For 10 crystals of space group Cm that contain oxygen, the band gaps were computed with SIESTA 5.4.2 using vdW-DF-cx. The values are collected in the table below. Only the mean atomic mass is independent of the calculations. It is obtained from the formula of each crystal.

| crystal | mean atomic mass (u) | band gap (eV) |
|---|---|---|
| CuGeO2 | 42 | 0.000 |
| HfCu2SnO4 | 61 | 0.000 |
| BaSn3O4 | 70 | 0.770 |
| SrSn3O4 | 63 | 0.895 |
| CaSn3O4 | 58 | 1.077 |
| AlGaIn2O6 | 42 | 1.647 |
| Sc2AlGaO6 | 28 | 3.814 |
| Lu2NbAlO7 | 53 | 3.969 |
| Sc2HfGeO7 | 41 | 4.358 |
| Sc2SiGeO7 | 28 | 4.497 |

A clear trend appears in CaSn3O4 1.077 eV, SrSn3O4 0.895 eV, BaSn3O4 0.770 eV: with each step down the group, the band gap decreases. Crystals with a higher mean atomic mass tend to have a smaller band gap. A comparison of SrSn3O4 with CuGeO2 runs the other way. With 63 u against 42 u, the mean atomic mass of SrSn3O4 is higher, while its band gap, 0.895 eV against 0.000 eV, is larger. Taken together, the 3 crystals that contain scandium reach a mean band gap of 4.223 eV. For the remaining crystals the mean is 1.194 eV.

Calculations of this kind do not show whether all of these crystals can be made. Some of them exist only on paper.